Calculated mean nearest-neighbour distance, formation energy and elastic constant C33 for crystals of space group I4/mmm that contain oxygen

The table lists mean nearest-neighbour distance, formation energy and elastic constant C33 for 12 crystals of space group I4/mmm that contain oxygen, calculated with PBEsol in VASP 6.6.1.

\begin{tabular}{lrrr}
\hline
crystal & mean nearest-neighbour distance (Å) & formation energy (eV/atom) & C33 (GPa) \\
\hline
Cs2NiO2 & 2.22 & -1.1515 & 54.92 \\
KAgO & 2.25 & -0.8220 & 57.71 \\
Rb2NiO2 & 2.15 & -1.1379 & 68.52 \\
RbO2 & 1.81 & -0.8581 & 82.75 \\
K2NiO2 & 2.09 & -1.1652 & 85.90 \\
Ca4Bi2O & 2.69 & -1.5799 & 86.95 \\
Sb2SeO2 & 2.43 & -0.9727 & 134.47 \\
Ba2ZrO4 & 2.25 & -3.1814 & 203.22 \\
Ba2NbO4 & 2.21 & -2.9134 & 204.80 \\
Ti2N2O & 1.88 & -2.0618 & 253.46 \\
Zr2N2O & 2.03 & -2.2297 & 273.90 \\
Zr2HfO6 & 2.18 & -3.5540 & 564.13 \\
\hline
\end{tabular}

The largest value of elastic constant C33 is found for Zr2HfO6, the smallest for Cs2NiO2. The two values are 564.13 GPa and 54.92 GPa. Crystals with a higher formation energy mostly have a lower elastic constant C33. Compare RbO2 (formation energy −0.8581 eV/atom, elastic constant C33 82.75 GPa) with Cs2NiO2 (formation energy −1.1515 eV/atom, elastic constant C33 54.92 GPa). Here the crystal with the higher formation energy has the higher elastic constant C33. Another exception occurs for Sb2SeO2 relative to K2NiO2. Formation energy: −0.9727 eV/atom for Sb2SeO2, −1.1652 eV/atom for K2NiO2, so the formation energy of Sb2SeO2 is higher. Elastic constant C33: 134.47 GPa for Sb2SeO2, 85.90 GPa for K2NiO2, so the elastic constant C33 of Sb2SeO2 is higher. In the series K2NiO2 85.90 GPa, Rb2NiO2 68.52 GPa, Cs2NiO2 54.92 GPa, one element is replaced by the next one down its group at each step, and the elastic constant C33 falls at every step.